The linear thermal expansion coefficient at 300 K and elastic constant C11 in this table belong to 8 crystals of the Cu3Au type and result from calculations with PET-OMAD-S in UPET.

| crystal | linear thermal expansion at 300 K (×10⁻⁶/K) | C11 (GPa) |
|---|---|---|
| TaIr3 | 6.0 | 528 |
| NbIr3 | 6.0 | 494 |
| VIr3 | 7.2 | 529 |
| TaRu3 | 7.3 | 399 |
| AgPt3 | 9.2 | 273 |
| Pd3Pt | 11.4 | 257 |
| Au3Pd | 13.2 | 199 |
| LiAl3 | 15.1 | 114 |

You can see a tendency for the linear thermal expansion coefficient at 300 K to be smaller where the elastic constant C11 is higher. The tendency breaks for VIr3 and NbIr3. With 529 GPa against 494 GPa, the elastic constant C11 of VIr3 is higher, yet its linear thermal expansion coefficient at 300 K (7.2 ×10⁻⁶/K) is larger than that of NbIr3 (6.0 ×10⁻⁶/K). Split the table into the 3 crystals that contain iridium and the rest. The mean linear thermal expansion coefficient at 300 K is 6.4 ×10⁻⁶/K in the first group and 11.2 ×10⁻⁶/K in the second.